Table of band gap on the k-point mesh, formation energy and maximum atomic spin moment for crystals of space group Imm2

Here 13 crystals of space group Imm2 are listed with band gap on the k-point mesh, formation energy and maximum atomic spin moment. These values were calculated in VASP 6.6.1 with PBE+U. A gap below 0.1 eV counts as zero. These results say nothing about whether each crystal can be synthesized. Some of the crystals exist only on paper.

```json
[
  {"crystal": "EuTiCo11", "gap on the k-point mesh (eV)": 0.0, "formation energy (eV/atom)": -0.022, "max. spin moment of an atom (μB)": 6.72},
  {"crystal": "EuAl6InCu5", "gap on the k-point mesh (eV)": 0.0, "formation energy (eV/atom)": -0.247, "max. spin moment of an atom (μB)": 6.69},
  {"crystal": "Ca3EuBi16", "gap on the k-point mesh (eV)": 0.0, "formation energy (eV/atom)": -0.285, "max. spin moment of an atom (μB)": 6.75},
  {"crystal": "La3EuAl14Pt2", "gap on the k-point mesh (eV)": 0.0, "formation energy (eV/atom)": -0.601, "max. spin moment of an atom (μB)": 6.71},
  {"crystal": "Ni2W2Pb4O13", "gap on the k-point mesh (eV)": 0.0, "formation energy (eV/atom)": -1.653, "max. spin moment of an atom (μB)": 1.80},
  {"crystal": "BaCr4CdO8", "gap on the k-point mesh (eV)": 0.6, "formation energy (eV/atom)": -1.979, "max. spin moment of an atom (μB)": 2.94},
  {"crystal": "RbVInO4", "gap on the k-point mesh (eV)": 0.8, "formation energy (eV/atom)": -2.123, "max. spin moment of an atom (μB)": 0.94},
  {"crystal": "BaMnGa4O8", "gap on the k-point mesh (eV)": 2.1, "formation energy (eV/atom)": -2.374, "max. spin moment of an atom (μB)": 4.66},
  {"crystal": "Mn4O3F5", "gap on the k-point mesh (eV)": 0.0, "formation energy (eV/atom)": -2.490, "max. spin moment of an atom (μB)": 4.35},
  {"crystal": "NaMn2TlF7", "gap on the k-point mesh (eV)": 0.6, "formation energy (eV/atom)": -2.761, "max. spin moment of an atom (μB)": 4.61},
  {"crystal": "KNaFe2F7", "gap on the k-point mesh (eV)": 1.9, "formation energy (eV/atom)": -2.837, "max. spin moment of an atom (μB)": 4.42},
  {"crystal": "Sr2CaV2O6", "gap on the k-point mesh (eV)": 0.6, "formation energy (eV/atom)": -2.875, "max. spin moment of an atom (μB)": 1.85},
  {"crystal": "Li2VFeF7", "gap on the k-point mesh (eV)": 2.1, "formation energy (eV/atom)": -2.988, "max. spin moment of an atom (μB)": 3.78}
]
```

Crystals with a larger band gap on the k-point mesh mostly have a lower formation energy. The rule has exceptions. Compare BaMnGa4O8 with Sr2CaV2O6. The band gap on the k-point mesh of BaMnGa4O8 is larger: 2.1 eV against 0.6 eV. The formation energy of BaMnGa4O8 is higher: −2.374 eV/atom against −2.875 eV/atom. The comparison of BaCr4CdO8 with Mn4O3F5 gives one more exception. The band gap on the k-point mesh is 0.6 eV for BaCr4CdO8 and 0.0 eV for Mn4O3F5, so BaCr4CdO8 has the larger value. The formation energy is −1.979 eV/atom for BaCr4CdO8 and −2.490 eV/atom for Mn4O3F5, which makes it higher for BaCr4CdO8. The formation energy ranges from −2.988 eV/atom for Li2VFeF7 to −0.022 eV/atom for EuTiCo11. The 4 crystals that contain europium have a mean formation energy of −0.289 eV/atom. For the others the mean is −2.453 eV/atom.